The following densities of states near the Fermi level of 7 crystals of two elements come from calculations I ran in FLEUR with revPBE+SOC. Structural relaxation was done separately, with PBEsol, before these runs. The mean atomic mass is not a calculated result but follows directly from the formula.

```
crystal  structure  DOS within 0.2 eV of the Fermi level (states/eV per atom)  mean atomic mass (u)
PtBi     NiAs type                                                       0.48                202.03
PtPb     NiAs type                                                       0.49                201.14
PtSn     NiAs type                                                       0.37                156.90
HfRu     CsCl type                                                       0.22                139.78
ZnPt     NiAs type                                                       0.29                130.23
ZrRu     CsCl type                                                       0.31                 96.15
ScRu     CsCl type                                                       0.88                 73.01
```

Of all entries, ScRu shows the highest density of states near the Fermi level (0.88 states/eV per atom) and HfRu the lowest (0.22 states/eV per atom). I see no clear relation between mean atomic mass and density of states near the Fermi level in this table.